### Films with (100) faces that contain tellurium: calculated surface energy and mean nearest-neighbour distance

The surface energy and mean nearest-neighbour distance of 13 films with (100) faces that contain tellurium were determined by PBE calculations in GPAW 26.7.0 and are presented below.

\begin{tabular}{lrrrr}
\hline
crystal & crystal structure & film & surface energy (J/m²) & mean nearest-neighbour distance (Å) \\
\hline
RuTe2(100) & Pnnm & 8.0 Å & 1.30 & 2.5754 \\
ZrSnTe(100) & P4/nmm & 10.3 Å & 0.84 & 2.9649 \\
Te5Se(100) & C2 & 17.5 Å & 0.40 & 2.7511 \\
Sn3TeSe2(100) & Immm & 6.5 Å & 0.39 & 2.9388 \\
TeSe(100) & C2 & 16.5 Å & 0.35 & 2.5605 \\
YTeF(100) & P4/nmm & 8.1 Å & 0.30 & 2.5542 \\
Cd5Te2Se3(100) & Imm2 & 6.8 Å & 0.26 & 2.6676 \\
CuAgAs2Te2(100) & Pmn2\_1 & 8.7 Å & 0.24 & 2.5112 \\
MnCdTe2(100) & Pmn2\_1 & 9.2 Å & 0.23 & 2.7204 \\
MgZnTe2(100) & Pmn2\_1 & 8.9 Å & 0.22 & 2.6623 \\
Cd2SnTe3(100) & I4/mmm & 8.8 Å & 0.19 & 2.9028 \\
TaTe4(100) & P4/mcc & 13.2 Å & 0.10 & 2.8960 \\
GeTe(100) & Pnma & 6.0 Å & 0.07 & 2.7323 \\
\hline
\end{tabular}

The mean nearest-neighbour distance ranges from 2.5112 Å for CuAgAs2Te2(100) to 2.9649 Å for ZrSnTe(100). Within this table, no clear relation between the mean nearest-neighbour distance and the surface energy is apparent. RuTe2(100) and TeSe(100) are almost identical in mean nearest-neighbour distance, with 2.5754 Å and 2.5605 Å, but differ markedly in surface energy: 1.30 J/m² against 0.35 J/m².